Crystals that contain scandium: computed band gap and effective electron mass

The table below lists the band gap and effective electron mass of 10 crystals that contain scandium, calculated with PBE in VASP 6.6.1.

```
crystal              band gap (eV)  electron mass (mₑ)
Sc2BiSbTe4Se2 (Pm)           0.405                0.40
La3ScCo4Te4 (P-43m)          0.412                0.65
Sc8GaInN10 (P-1)             0.589                0.35
ScGa6InN8 (R-3m)             0.654                0.25
Mg2ScNbO6 (P4/mmm)           0.953                0.30
Y3Sc2In3N8 (Pm)              1.238                0.25
ScAlAg2O4 (P-6m2)            1.552                0.50
YScAl2Ga4N8 (I-4m2)          1.712                0.23
Sc2TaNbO8 (P2)               3.614                1.97
Na2ScPCO7 (P2_1/m)           4.465                3.97
```

In terms of effective electron mass, Na2ScPCO7 comes out on top with 3.97 mₑ, and YScAl2Ga4N8 at the bottom with 0.23 mₑ. No consistent tendency linking effective electron mass to band gap can be made out from these data. The 4 crystals that contain oxygen have a mean effective electron mass of 1.69 mₑ. For the remaining crystals it is 0.35 mₑ.